### Computed band gap, formation energy and effective hole mass of crystals that contain antimony

The table below lists the band gap, formation energy and effective hole mass of 11 crystals that contain antimony, calculated with r2SCAN in VASP. Unlike the other columns, the mean atomic mass was not calculated but taken from the formula.

```
crystal              mean atomic mass (u)  band gap (eV)  formation energy (eV/atom)  hole mass (mₑ)
Na3SbO4 (P-43n)                     31.84          2.987                       −1.73            3.17
Li2BiSbO6 (P4/m)                    44.06          0.498                       −1.44            1.60
SrCaSb (I4/mmm)                     83.15          0.351                       −1.11            1.50
Hf2InPt2Sb (I-42d)                 163.95          1.019                       −1.05            0.39
Sr2Mg3CdBi2Sb2 (Cm)                102.20          1.017                       −0.78            0.19
Al6SbAs4P (C222)                    51.19          1.515                       −0.57            0.29
Al7Sb4As3 (Cm)                      64.33          1.165                       −0.39            0.32
Ga4CdSb4Se (R3m)                    95.73          0.374                       −0.33            0.07
Mg2Ge2SbAs2P (C2)                   62.06          1.085                       −0.30            0.20
AlGa2Sb3 (Cm)                       88.62          0.598                       −0.24            0.10
B3Sb2As (Imm2)                      58.48          0.836                        0.22            0.21
```

- Looking down the columns, the crystals with the higher formation energy usually have the smaller effective hole mass.
- B3Sb2As and Ga4CdSb4Se go against this. The formation energy of B3Sb2As is higher (0.22 eV/atom against −0.33 eV/atom), but its effective hole mass is larger than that of Ga4CdSb4Se (0.21 mₑ against 0.07 mₑ).
- A further case is Al7Sb4As3 compared with Sr2Mg3CdBi2Sb2. Their formation energy values are −0.39 eV/atom and −0.78 eV/atom, so the higher formation energy belongs to Al7Sb4As3, while their effective hole mass values are 0.32 mₑ and 0.19 mₑ, which means the effective hole mass of Al7Sb4As3 is larger.
- The smallest effective hole mass belongs to Ga4CdSb4Se, at 0.07 mₑ. The largest belongs to Na3SbO4, at 3.17 mₑ.